Calculated Debye temperature, shear modulus, elastic constant C12 and volume per atom for a set of crystals that contain sodium

For 7 crystals that contain sodium, the Debye temperature, shear modulus, elastic constant C12 and volume per atom were computed with PBEsol in VASP. The table shows them.

\begin{tabular}{lrrrr}
\hline
crystal & elastic Debye temperature (K) & shear modulus (GPa) & C12 (GPa) & volume per atom (Å³) \\
\hline
NaBiTeSe (R3m) & 186.49 & 19 & 20.49 & 29.2 \\
NaSbSe2 (R-3m) & 243.13 & 23 & 23.56 & 25.3 \\
K2NaInF6 (Fm-3m) & 337.99 & 23 & 19.36 & 15.8 \\
NaCu3O2 (R-3m) & 165.04 & 7 & 86.87 & 14.3 \\
Na2MnF6 (Fm-3m) & 285.94 & 13 & 21.08 & 12.4 \\
NaScTi2O6 (Fm-3m) & 741.32 & 97 & 103.16 & 11.0 \\
NaMoO2 (R-3m) & 597.93 & 94 & 110.05 & 10.2 \\
\hline
\end{tabular}

There is a tendency for the elastic constant C12 to be lower in crystals whose volume per atom is larger. Compare NaBiTeSe with K2NaInF6: volume per atom 29.2 Å³ against 15.8 Å³, elastic constant C12 20.49 GPa against 19.36 GPa. The volume per atom of NaBiTeSe is larger, and still its elastic constant C12 is higher. The volume per atom is largest for NaBiTeSe (29.2 Å³) and smallest for NaMoO2 (10.2 Å³).